**Calculated volume per atom, elastic constant C44, Young's modulus and Debye temperature for crystals that contain molybdenum**

Calculations with PET-OMat-S in UPET 0.3.1 gave the volume per atom, elastic constant C44, Young's modulus and Debye temperature of the 10 crystals that contain molybdenum listed here.

```
crystal      structure  volume per atom (Å³)  C44 (GPa)  Young's modulus (GPa)  elastic Debye temperature (K)
Cs2MoBr3Cl3        R3m                  35.7          3                     10                          105.7
Ni3Ag4Mo           R3m                  14.9         40                     99                          260.9
PdMoSi2         P4/mmm                  14.2         16                     93                          290.6
Ru5Mo3             R32                  14.8         92                    147                          298.0
TaW2Mo           F-43m                  16.5         97                    279                          333.9
AlRu2Mo        Heusler                  14.2         99                    198                          382.6
WMo          CsCl type                  16.0        123                    345                          399.8
WMoO6            Fm-3m                  14.1         68                    297                          632.4
NbMo2CN2          P3m1                  10.6        168                    477                          711.9
AlMoN2           P-3m1                   9.3        199                    485                          851.0
```

As a tendency, the Debye temperature was lower for crystals with a larger volume per atom. WMo was an exception when compared with PdMoSi2. Its volume per atom was larger, 16.0 Å³ against 14.2 Å³, and yet its Debye temperature was higher, 399.8 K against 290.6 K. At 35.7 Å³, Cs2MoBr3Cl3 showed the largest volume per atom of the table. AlMoN2 showed the smallest volume per atom, at 9.3 Å³.